**Electron affinity, band gap and surface energy for a set of films that contain silver**

The table lists 7 films that contain silver with their electron affinity, band gap and surface energy. We calculate all values with r2SCAN+D4 in the unnamed plane-wave code.

| crystal | crystal structure | film | electron affinity (eV) | band gap (eV) | surface energy (J/m²) |
|---|---|---|---|---|---|
| Ag2O3(110) | Fdd2 | 16.2 Å | 6.069 | 0.3 | 1.772 |
| Li4CuAgSb2(11-20) | R3m | 11.5 Å | 3.126 | 0.4 | 0.644 |
| InAg2BS4(100) | I-4 | 11.1 Å | 3.588 | 1.5 | 0.834 |
| Ga2AgAsSe2(100) | I-4m2 | 4.0 Å | 4.130 | 0.4 | 0.511 |
| KAg2AsO4(100) | I-42m | 11.8 Å | 4.487 | 1.0 | 0.512 |
| AgGaS2(110) | I-42d | 6.0 Å | 3.798 | 2.4 | 0.603 |
| Ag2S3(100) | Fdd2 | 9.0 Å | 4.603 | 1.0 | 0.501 |

Ag2O3(110) has the highest surface energy in the table, at 1.772 J/m². Ag2S3(100) has the lowest, at 0.501 J/m². In this table the band gap and the surface energy show no clear relation.